Below we give the densities of states near the Fermi level for 7 crystals of space group P4/mmm that contain ruthenium, as calculated with BLYP in Quantum ESPRESSO. The crystal structures come from a prior relaxation with PBEsol. We derive the mean atomic mass from each formula, independently of the calculations.

| crystal | DOS within 0.2 eV of the Fermi level (states/eV per atom) | mean atomic mass (u) |
|---|---|---|
| MnGa2Ru | 0.550 | 73.86 |
| Ta2NbRu3 | 0.827 | 126.34 |
| NiRu | 1.327 | 79.88 |
| NbAl2Ru3 | 0.391 | 75.01 |
| Al4CoPtRu2 | 0.390 | 70.51 |
| CoRuSi2 | 0.424 | 54.04 |
| Ti2NbRu3 | 0.593 | 81.97 |

A higher mean atomic mass mostly goes with a higher density of states near the Fermi level in this set. The trend does not hold for Ta2NbRu3 and NiRu. Although the mean atomic mass of Ta2NbRu3 is higher (126.34 u against 79.88 u), its density of states near the Fermi level is lower (0.827 states/eV per atom against 1.327 states/eV per atom). NiRu has the highest density of states near the Fermi level in the table (1.327 states/eV per atom), and Al4CoPtRu2 has the lowest density of states near the Fermi level (0.390 states/eV per atom).